## Screening results: band gap and electron affinity for films with (010) faces

Here are 9 films with (010) faces with their band gap and electron affinity. Every value was computed with r2SCAN+D3(BJ), and the runs were done in VASP. The crystal structures were relaxed beforehand with PBEsol.

| crystal | crystal structure | film | band gap (eV) | electron affinity (eV) |
|---|---|---|---|---|
| SrCl2(010) | Pnnm | 6.6 Å | 5.887 | 1.99 |
| CaH2(010) | Pnma | 7.1 Å | 3.605 | 0.97 |
| Al2InSbAs2(010) | Imm2 | 4.2 Å | 1.253 | 3.66 |
| Ga3AsPN(010) | Cm | 5.5 Å | 0.962 | 4.53 |
| In3SbP2(010) | Imm2 | 12.9 Å | 0.813 | 3.97 |
| MgCd3O4(010) | Amm2 | 13.0 Å | 0.771 | 4.86 |
| GaInAs2(010) | Cm | 6.2 Å | 0.543 | 4.61 |
| Ag3SnP7(010) | P2_1/m | 16.5 Å | 0.342 | 4.92 |
| ZnBi(010) | Pbca | 7.9 Å | 0.275 | 4.13 |

There is a general tendency for a larger electron affinity to come with a smaller band gap, with some exceptions. Not every crystal fits, though. MgCd3O4(010) has an electron affinity of 4.86 eV against 4.13 eV for ZnBi(010), but its band gap, at 0.771 eV, is larger than the 0.275 eV of ZnBi(010). At the top of the range, the band gap of SrCl2(010) is largest, at 5.887 eV. At the bottom sits ZnBi(010), with 0.275 eV.